### Computed values of density of states near the Fermi level and lattice parameter a for crystals with the rock-salt structure that contain nitrogen

Listed in the table are the density of states near the Fermi level and lattice parameter a of 6 crystals with the rock-salt structure that contain nitrogen, computed with PBE+rVV10L using the VASP code. The mean atomic mass, by contrast, is not a result of the calculations. It can be found from the formula.

```
crystal  mean atomic mass (u)  DOS within 0.2 eV of the Fermi level (states/eV per atom)  a (Å)
ScN                      29.5                                                      0.024  4.506
TiN                      30.9                                                      0.420  4.239
ZrN                      52.6                                                      0.335  4.586
NbN                      53.5                                                      0.494  4.409
InN                      64.4                                                      0.014  4.692
HfN                      96.2                                                      0.308  4.525
```

As a rule, though not without exceptions, the crystals whose density of states near the Fermi level is higher have a smaller lattice parameter a. Not every pair follows this pattern. Compare ZrN and ScN: ZrN has the higher density of states near the Fermi level, 0.335 states/eV per atom to 0.024 states/eV per atom, and still its lattice parameter a, 4.586 Å, is larger than the 4.506 Å of ScN. Compare TiN 4.239 Å, ZrN 4.586 Å, HfN 4.525 Å. These crystals differ in one element only, taken from successive periods of the same group, yet the lattice parameter a does not move steadily one way. The lattice parameter a ranges from 4.239 Å for TiN up to 4.692 Å for InN.